This table holds 13 films with (10-11) faces. Each row gives the surface energy and mean nearest-neighbour distance, calculated with EAM in LAMMPS.

```
crystal        crystal structure    film  surface energy (J/m²)  mean nearest-neighbour distance (Å)
Ru(10-11)                    hcp   6.1 Å                  2.978                                 2.64
Ni2Pt(10-11)               P-3m1   6.4 Å                  2.368                                 2.47
NiCu4(10-11)                R-3m   8.6 Å                  2.349                                 2.48
Fe2Ni3(10-11)               R-3m   4.3 Å                  1.861                                 2.41
FeNi(10-11)                 R-3m   8.5 Å                  1.740                                 2.48
Al3Ni2(10-11)               R-3m   9.5 Å                  1.551                                 2.44
Ni(10-11)                   R-3m  10.5 Å                  1.515                                 2.48
AlCu(10-11)                 R-3m   9.6 Å                  1.361                                 2.44
AgAu4(10-11)                R-3m   9.9 Å                  1.094                                 2.77
AlAu4(10-11)                R-3m   7.7 Å                  1.066                                 2.75
Al4Ag(10-11)                R-3m   5.0 Å                  1.066                                 2.70
AgAu(10-11)                 R-3m   7.5 Å                  1.045                                 2.77
Ag2Au(10-11)           CdI2 type   4.8 Å                  0.914                                 2.78
```

Crystals with a higher surface energy mostly have a smaller mean nearest-neighbour distance. An exception is Ru(10-11) against AlCu(10-11): Ru(10-11) has the higher surface energy of the two (2.978 J/m² against 1.361 J/m²), yet its mean nearest-neighbour distance of 2.64 Å is larger than that of AlCu(10-11) (2.44 Å). The 4 crystals that contain gold have a mean surface energy of 1.030 J/m². The others have a mean of 1.865 J/m². At the top of the surface energy scale stands Ru(10-11), with 2.978 J/m². At the bottom stands Ag2Au(10-11), with 0.914 J/m².